This memo covers 9 crystals of space group I4/mcm. Their lattice parameter a, minimum optical phonon frequency and effective electron mass come from PBE calculations run in the unnamed code and are given in the table that follows.

| crystal | a (Å) | min. optical phonon at Γ (cm⁻¹) | electron mass (mₑ) |
|---|---|---|---|
| ScAlO3 | 5.172 | -283.16 | 1.3 |
| LuScO3 | 5.605 | -267.96 | 0.4 |
| AlInO3 | 5.337 | -262.58 | 0.2 |
| LaLuO3 | 5.932 | -209.98 | 1.0 |
| YAlO3 | 5.250 | -175.21 | 0.7 |
| LaScO3 | 5.731 | -160.85 | 0.9 |
| SrSnO3 | 5.734 | -89.92 | 0.3 |
| SrZrO3 | 5.809 | -87.89 | 0.7 |
| KBa4P3O | 8.262 | 53.73 | 0.8 |

Sorting by minimum optical phonon frequency and by lattice parameter a gives broadly similar orders, since crystals with a higher minimum optical phonon frequency tend to have a larger lattice parameter a. A counterexample: YAlO3 (minimum optical phonon frequency -175.21 cm⁻¹, lattice parameter a 5.250 Å) and LuScO3 (minimum optical phonon frequency -267.96 cm⁻¹, lattice parameter a 5.605 Å). The minimum optical phonon frequency of YAlO3 is higher, yet its lattice parameter a is smaller.

LaScO3 and LaLuO3 form a further exception. LaScO3 has -160.85 cm⁻¹ for its minimum optical phonon frequency and LaLuO3 has -209.98 cm⁻¹, so the minimum optical phonon frequency of LaScO3 is higher. Even so, LaScO3 has a lattice parameter a of 5.731 Å, which is smaller than the 5.932 Å of LaLuO3. The 3 crystals that contain aluminium have a mean minimum optical phonon frequency of -240.32 cm⁻¹. The others average -127.14 cm⁻¹. Negative entries in the frequency table are the usual shorthand for imaginary phonon frequencies. Any structure that shows one is not stable in this form.